Crystals of space group P4_2/mnm and their formation energy, lattice parameter a and minimum direct gap

The table below lists 8 crystals of space group P4_2/mnm with their formation energy, lattice parameter a and minimum direct gap. All values were calculated with HSE06 in VASP 6.6.1.

```
crystal  formation energy (eV/atom)   a (Å)  minimum direct gap (eV)
BeO                          -2.891  4.6006                    9.245
Ta2ZnO6                      -2.665  4.7477                    4.434
BeS                          -1.121  5.8900                    4.944
ZnS                          -0.900  6.5932                    3.438
MgS                          -1.530  6.8268                    4.516
In3Ru                        -0.294  7.0057                    1.111
In3Os                        -0.110  7.0199                    1.267
CdS                          -0.714  7.1582                    2.290
```

On the whole, a higher formation energy goes with a smaller minimum direct gap in this table. Expect some exceptions. An example that breaks the pattern: BeS (formation energy -1.121 eV/atom, minimum direct gap 4.944 eV) and Ta2ZnO6 (formation energy -2.665 eV/atom, minimum direct gap 4.434 eV). Although the formation energy of BeS is higher, its minimum direct gap is larger. Among these crystals, In3Os has the highest formation energy (-0.110 eV/atom) and BeO the lowest (-2.891 eV/atom).